Table of elastic constant C12, density, Debye temperature and elastic constant C33 for crystals that contain sulfur

The values of elastic constant C12, density, Debye temperature and elastic constant C33 shown here for 6 crystals that contain sulfur come from PBEsol calculations carried out in VASP.

```json
[
  {"crystal": "MgBeCdS3", "structure": "P3m1", "C12 (GPa)": 45.79, "density (g/cm³)": 3.29, "elastic Debye temperature (K)": 299.6, "C33 (GPa)": 143.2},
  {"crystal": "ZnBeTeS", "structure": "R3m", "C12 (GPa)": 41.31, "density (g/cm³)": 4.65, "elastic Debye temperature (K)": 314.4, "C33 (GPa)": 141.1},
  {"crystal": "LuTlS2", "structure": "R-3m", "C12 (GPa)": 25.98, "density (g/cm³)": 7.68, "elastic Debye temperature (K)": 232.0, "C33 (GPa)": 99.9},
  {"crystal": "InTlS2", "structure": "I4/mcm", "C12 (GPa)": 16.93, "density (g/cm³)": 6.43, "elastic Debye temperature (K)": 175.6, "C33 (GPa)": 97.9},
  {"crystal": "Cd3HgSe3S", "structure": "R3m", "C12 (GPa)": 44.03, "density (g/cm³)": 6.08, "elastic Debye temperature (K)": 175.6, "C33 (GPa)": 82.5},
  {"crystal": "Cd2HgSe2S", "structure": "I-4m2", "C12 (GPa)": 35.34, "density (g/cm³)": 6.24, "elastic Debye temperature (K)": 174.8, "C33 (GPa)": 65.5}
]
```

There is a general tendency here: where the density is higher, the elastic constant C12 is usually lower. One exception is LuTlS2 against InTlS2: LuTlS2 has the higher density (7.68 g/cm³ against 6.43 g/cm³), yet its elastic constant C12 is higher, at 25.98 GPa compared with 16.93 GPa. The density is highest for LuTlS2 and lowest for MgBeCdS3, at 7.68 g/cm³ and 3.29 g/cm³ respectively.